## Crystals that contain gallium: calculated effective hole mass and band gap

This table gathers calculated values of effective hole mass and band gap for 13 crystals that contain gallium. The calculations used GLLB-SC and were run in GPAW. All structures had been relaxed with r2SCAN+D3(BJ) before these calculations. The mean atomic mass is set by the formula, not by the calculations.

| crystal | structure | mean atomic mass (u) | hole mass (mₑ) | band gap (eV) |
|---|---|---|---|---|
| Ga6TeSe5 | Cm | 78 | 0.324 | 1.6 |
| Ga2TeSe | Cm | 87 | 0.464 | 1.8 |
| Ga2SeS | P6_3mc | 63 | 0.441 | 2.3 |
| GaS | P-6m2 | 51 | 0.530 | 2.7 |
| Ga3InSe4 | Cm | 80 | 0.294 | 1.4 |
| Ga2TeSe | P6_3mc | 87 | 0.292 | 1.1 |
| Ga2SeS | P3m1 | 63 | 0.435 | 2.2 |
| Ga4TeSe3 | P2/m | 80 | 0.301 | 1.4 |
| GaSe | P6_3mc | 74 | 0.324 | 1.7 |
| GaSe | R3m | 74 | 0.329 | 1.7 |
| GaInSe2 | P3m1 | 86 | 0.301 | 1.2 |
| GaSe | P-6m2 | 74 | 0.329 | 1.8 |
| GaInSe2 | P-6m2 | 86 | 0.312 | 1.3 |

Crystals with a larger effective hole mass tend to have a larger band gap as well. The trend does not hold for Ga2TeSe (Cm) and Ga2SeS (P3m1). Although Ga2TeSe (Cm) has the larger effective hole mass (0.464 mₑ versus 0.435 mₑ), its band gap of 1.8 eV is smaller than the 2.2 eV of Ga2SeS (P3m1). The band gap ranges from 1.1 eV for Ga2TeSe (P6_3mc) to 2.7 eV for GaS. The 3 crystals that contain sulfur have a mean band gap of 2.4 eV, compared with 1.5 eV for the rest.